# Elastic constant C33, elastic constant C13 and mean nearest-neighbour distance for a set of crystals of space group P-6m2

The table lists the elastic constant C33, elastic constant C13 and mean nearest-neighbour distance of 10 crystals of space group P-6m2, calculated with PET-MAD-S 1.6 in UPET.

| crystal | C33 (GPa) | C13 (GPa) | mean nearest-neighbour distance (Å) |
|---|---|---|---|
| Sr2Ag2SbAs | 61.6 | 21.3 | 2.92 |
| Lu2AlAs3 | 200.2 | 39.2 | 2.78 |
| TiAl2Cu | 219.4 | 72.0 | 2.63 |
| Ta4NbP5 | 367.2 | 124.2 | 2.53 |
| NaIn2TlC2 | 46.4 | 13.4 | 2.52 |
| HfGaP2F | 255.2 | 68.8 | 2.32 |
| Nb6AlSiC4 | 302.0 | 164.8 | 2.29 |
| Zr3HfNb4N8 | 550.7 | 93.6 | 2.23 |
| HfVN2 | 646.1 | 117.9 | 2.14 |
| HfAlN2F | 646.6 | 50.0 | 1.92 |

With 2.92 Å, Sr2Ag2SbAs has the largest mean nearest-neighbour distance of all entries, whereas the mean nearest-neighbour distance of HfAlN2F, 1.92 Å, is the smallest. Mean nearest-neighbour distance and elastic constant C33 are negatively correlated in this set: crystals whose mean nearest-neighbour distance is larger mostly have a lower elastic constant C33. This does not apply to every pair. Lu2AlAs3 has a larger mean nearest-neighbour distance than NaIn2TlC2 (2.78 Å and 2.52 Å) and nevertheless a higher elastic constant C33 (200.2 GPa and 46.4 GPa). Ta4NbP5 and NaIn2TlC2 have nearly the same mean nearest-neighbour distance (2.53 Å and 2.52 Å) but clearly different elastic constants C33 (367.2 GPa and 46.4 GPa).